The numbers below are calculated, not measured. They give transverse speed of sound and bulk modulus for 14 crystals of four elements, from PET-OMAD-S runs in UPET 0.3.1.

| crystal | structure | transverse speed of sound (km/s) | bulk modulus (GPa) |
|---|---|---|---|
| Ga3InTl2P6 | P-4m2 | 2.40 | 67 |
| Nb3VFe4Sb4 | P-43m | 2.75 | 177 |
| SrBiAsS6 | P312 | 1.87 | 44 |
| ZrMoSi2Ge2 | Amm2 | 3.54 | 147 |
| InTlAg2I4 | I422 | 1.06 | 22 |
| AlBPN | R3m | 5.80 | 166 |
| Al2Ag2SeS3 | C2 | 2.04 | 67 |
| InTlTeS4 | I-4 | 1.50 | 18 |
| SnPb2SeS2 | I4/mmm | 1.81 | 53 |
| AlWCN | P3m1 | 2.48 | 217 |
| Sr3VPO8 | R3m | 3.02 | 88 |
| GaInCu2Te4 | I-4 | 1.84 | 50 |
| Al4SbAs2P | Pm | 3.05 | 65 |
| GeSn2Te2Se | P-3m1 | 1.94 | 47 |

- AlWCN has the highest bulk modulus, at 217 GPa. InTlTeS4 has the lowest, at 18 GPa.
- Bulk modulus and transverse speed of sound tend to go together. Where the bulk modulus is higher, the transverse speed of sound is usually higher too.
- The trend breaks for AlWCN and ZrMoSi2Ge2. Their bulk moduli are 217 GPa and 147 GPa, their transverse speeds of sound 2.48 km/s and 3.54 km/s. So AlWCN has the higher bulk modulus but a lower transverse speed of sound.
- I split the table. The 4 crystals that contain indium average 39 GPa in bulk modulus. The remaining ones average 107 GPa.